For 8 crystals of space group Cm, the formation energy, maximum atomic spin moment and band gap on the k-point mesh come from calculations with PBE+U in VASP. The table collects them. Gaps under 0.1 eV are given as zero. The mean atomic mass is not a result of the calculations. It follows from the formula.

| crystal | mean atomic mass (u) | formation energy (eV/atom) | max. spin moment of an atom (μB) | gap on the k-point mesh (eV) |
|---|---|---|---|---|
| VTl3F7 | 72.5 | -2.565 | 0.99 | 1.84 |
| Zn3InFeO6 | 42.1 | -1.808 | 4.22 | 1.29 |
| Mn5Ga2FeO12 | 33.1 | -1.912 | 3.95 | 0.00 |
| MgZnFe10O16 | 32.3 | -1.795 | 4.30 | 1.73 |
| NaV11O17 | 29.5 | -2.433 | 1.91 | 1.06 |
| Na4CrCu2O6 | 28.2 | -1.498 | 2.91 | 0.00 |
| Cr6Cu2B4O17 | 26.0 | -2.297 | 2.93 | 0.52 |
| Na3CrF7 | 23.1 | -2.862 | 2.11 | 2.32 |

The maximum atomic spin moment and the formation energy tend to rise together. A larger maximum atomic spin moment usually comes with a higher formation energy. Zn3InFeO6 and Na4CrCu2O6 go against this. Zn3InFeO6 has a larger maximum atomic spin moment (4.22 μB against 2.91 μB), yet its formation energy is lower (-1.808 eV/atom against -1.498 eV/atom). At the top of the range in maximum atomic spin moment is MgZnFe10O16, with 4.30 μB. At the bottom is VTl3F7, with 0.99 μB. The maximum atomic spin moment of Na4CrCu2O6 is 2.91 μB, close to the 2.93 μB of Cr6Cu2B4O17. The formation energy, however, is -1.498 eV/atom for Na4CrCu2O6 and -2.297 eV/atom for Cr6Cu2B4O17.